Below are calculated values of the surface energy, mean nearest-neighbour distance and band gap for 9 films with (11-20) faces. The method throughout was PBEsol, run in Quantum ESPRESSO.

```
crystal           crystal structure   film  surface energy (J/m²)  mean nearest-neighbour distance (Å)  band gap (eV)
Cd5Te4S(11-20)                  R3m  9.0 Å                    0.2                                 2.69            1.4
CdHgTeSe(11-20)                P3m1  6.7 Å                    0.2                                 2.65            1.3
Cd3TeSe2(11-20)                P3m1  4.4 Å                    0.2                                 2.60            1.9
Al3Ni(11-20)                   R-3m  4.2 Å                    1.5                                 2.50            0.0
Ti4AlCdC2(11-20)              P-6m2  7.6 Å                    2.5                                 2.23            0.0
Al2PN(11-20)                   R-3m  4.7 Å                    1.2                                 2.08            0.0
Na2PdC2(11-20)                P-3m1  4.5 Å                    0.4                                 1.87            1.2
TiSiC2(11-20)                  P3m1  6.5 Å                    2.1                                 1.87            0.8
GaAlN2(11-20)                  P3m1  7.9 Å                    2.1                                 1.86            2.1
```

Surface energy and mean nearest-neighbour distance broadly run against each other here: a higher surface energy usually comes with a smaller mean nearest-neighbour distance. It does not hold for Ti4AlCdC2(11-20) against Na2PdC2(11-20): surface energy 2.5 J/m² against 0.4 J/m², but mean nearest-neighbour distance 2.23 Å against 1.87 Å, so the mean nearest-neighbour distance of Ti4AlCdC2(11-20) is larger. Splitting the table, the 3 crystals that contain tellurium average 0.2 J/m² in surface energy, and the rest average 1.6 J/m².